Calculated Fermi velocity and density of states near the Fermi level of crystals that contain boron

Below are the Fermi velocity and density of states near the Fermi level of 11 crystals that contain boron. All values come from calculations with PBEsol in FLEUR.

```
crystal           mean Fermi velocity (×10⁵ m/s)  DOS within 0.2 eV of the Fermi level (states/eV per atom)
B2PN (R-3m)                                10.08                                                       0.25
MgB2 (P6/mmm)                               8.45                                                       0.23
NbB2 (P6/mmm)                               8.35                                                       0.33
ZrHfSiB (P4/mmm)                            6.77                                                       0.39
Hf2BC (R-3m)                                5.99                                                       0.38
NiB (Cmcm)                                  4.54                                                       0.28
VB (Cmcm)                                   4.02                                                       0.29
Nb2B (CdI2 type)                            3.89                                                       0.67
FePdB2 (Amm2)                               3.61                                                       0.40
CrB (Cmcm)                                  3.42                                                       0.66
FeCoB2 (Amm2)                               2.05                                                       0.64
```

Where the Fermi velocity is higher, the density of states near the Fermi level is usually lower. The tendency does not hold for ZrHfSiB and VB. Of the two, ZrHfSiB has the higher Fermi velocity (6.77 ×10⁵ m/s against 4.02 ×10⁵ m/s), while its density of states near the Fermi level is higher: 0.39 states/eV per atom against 0.29 states/eV per atom. Among these crystals, B2PN has the highest Fermi velocity, at 10.08 ×10⁵ m/s, while FeCoB2 has the lowest, at 2.05 ×10⁵ m/s.